The table below lists the maximum zone-centre phonon frequency without LO shift, elastic constant C33 and shear modulus of 20 crystals of space group P3m1 that contain phosphorus, calculated with PET-OMat-S in UPET. Unlike the other columns, the mean atomic mass is simply worked out from the formula.

| crystal | max. phonon at Γ, no LO shift (cm⁻¹) | mean atomic mass (u) | C33 (GPa) | shear modulus (GPa) |
|---|---|---|---|---|
| In6Sb3As2P | 281.5 | 102.9 | 80.33 | 19.91 |
| MnCrBiP | 327.4 | 86.7 | 132.68 | 34.03 |
| In6SbP5 | 312.1 | 80.5 | 105.56 | 26.26 |
| In6AsP5 | 314.6 | 76.6 | 114.85 | 30.03 |
| GaInAsP | 321.1 | 72.6 | 128.34 | 31.35 |
| MgCd2AsP | 203.4 | 71.0 | 83.77 | 13.69 |
| In3P2N | 472.4 | 70.1 | 139.50 | 31.94 |
| Ga4In2As3P3 | 342.9 | 68.9 | 133.04 | 33.86 |
| HgSiPN | 921.2 | 68.4 | 207.86 | 32.39 |
| Ga6SbP5 | 362.0 | 57.9 | 149.50 | 40.73 |
| AlGa5SbP5 | 426.5 | 54.4 | 149.21 | 40.82 |
| AlGa2AsP2 | 423.3 | 50.5 | 149.89 | 45.00 |
| AlSbPN | 568.1 | 48.4 | 97.29 | 19.64 |
| SrMg2AsP | 289.6 | 48.4 | 87.10 | 36.98 |
| Al3GaIn2P6 | 446.9 | 47.2 | 150.11 | 39.83 |
| AlGa2PN2 | 683.8 | 37.6 | 281.51 | 66.75 |
| Al6SbP5 | 449.4 | 36.5 | 156.02 | 40.10 |
| ScAlP2 | 377.1 | 33.5 | 104.57 | 15.01 |
| Al6PN5 | 809.5 | 21.9 | 311.36 | 90.35 |
| B3P2N | 967.6 | 18.1 | 497.59 | 145.46 |

As a rule, the elastic constant C33 tends to be higher where the shear modulus is higher. An example that does not fit is AlGa5SbP5, whose shear modulus (40.82 GPa) is higher than that of HgSiPN (32.39 GPa), although its elastic constant C33 (149.21 GPa) is lower than that of HgSiPN (207.86 GPa).